This table brings together 10 single layers that contain sulfur and reports their minimum direct gap and mean nearest-neighbour distance, which we compute with vdW-DF-C09 in SIESTA 5.4.2.

\begin{tabular}{lrr}
\hline
crystal & minimum direct gap (eV) & mean nearest-neighbour distance (Å) \\
\hline
GaS & 2.79 & 2.3594 \\
InS & 2.10 & 2.5447 \\
YBi2SbS6 & 1.58 & 2.6979 \\
GeS & 1.57 & 2.4209 \\
HfSeS & 1.54 & 2.5800 \\
WMoTe2S2 & 1.50 & 2.5267 \\
ZrHf2S6 & 1.11 & 2.5367 \\
Sn3Se2S4 & 0.92 & 2.6316 \\
ZrHf2Se3S3 & 0.74 & 2.5789 \\
TiSeS & 0.42 & 2.4500 \\
\hline
\end{tabular}

The mean nearest-neighbour distance ranges from 2.3594 Å for GaS to 2.6979 Å for YBi2SbS6. We find no clear connection between the mean nearest-neighbour distance and the minimum direct gap among these crystals. InS and ZrHf2S6 have nearly the same mean nearest-neighbour distance, 2.5447 Å and 2.5367 Å, but their minimum direct gap differs clearly: 2.10 eV against 1.11 eV.